For 11 crystals that contain oxygen, the table reports the transverse speed of sound and volume per atom. These are calculated values: UPET 0.3.1 was used with PET-MAD-S 1.6+D3(BJ) throughout. The mean atomic mass in the table is not a result of the calculations. It follows directly from the chemical formula.

| crystal | structure | mean atomic mass (u) | transverse speed of sound (km/s) | volume per atom (Å³) |
|---|---|---|---|---|
| AlInAg2W4O16 | P2 | 56.20 | 2.21 | 11.9 |
| Ti2SnPbO6 | I4mm | 51.76 | 2.49 | 12.9 |
| V4AlGaBi2O16 | P1 | 40.60 | 2.70 | 11.3 |
| TaVCdO6 | P-1 | 48.92 | 2.79 | 12.4 |
| TaNb2VO10 | P1 | 41.26 | 3.09 | 13.3 |
| NbVO5 | Pmn2_1 | 31.98 | 3.15 | 13.0 |
| HfO2 | Pa-3 | 70.16 | 3.27 | 11.4 |
| AgPO3 | Fd-3m | 37.37 | 3.95 | 9.6 |
| Al3Ga3WO12 | R3 | 35.05 | 4.10 | 9.4 |
| SrV2O6 | Fm-3m | 31.72 | 5.41 | 11.5 |
| ZrSi3O8 | P2/m | 25.29 | 6.11 | 8.9 |

The highest transverse speed of sound in the table belongs to ZrSi3O8, at 6.11 km/s. The lowest belongs to AlInAg2W4O16, at 2.21 km/s. As a general tendency, the transverse speed of sound is lower where the mean atomic mass is higher. HfO2 and V4AlGaBi2O16 go against this tendency. The mean atomic mass of HfO2 (70.16 u) is higher than that of V4AlGaBi2O16 (40.60 u), yet its transverse speed of sound (3.27 km/s) is higher than the transverse speed of sound of V4AlGaBi2O16 (2.70 km/s).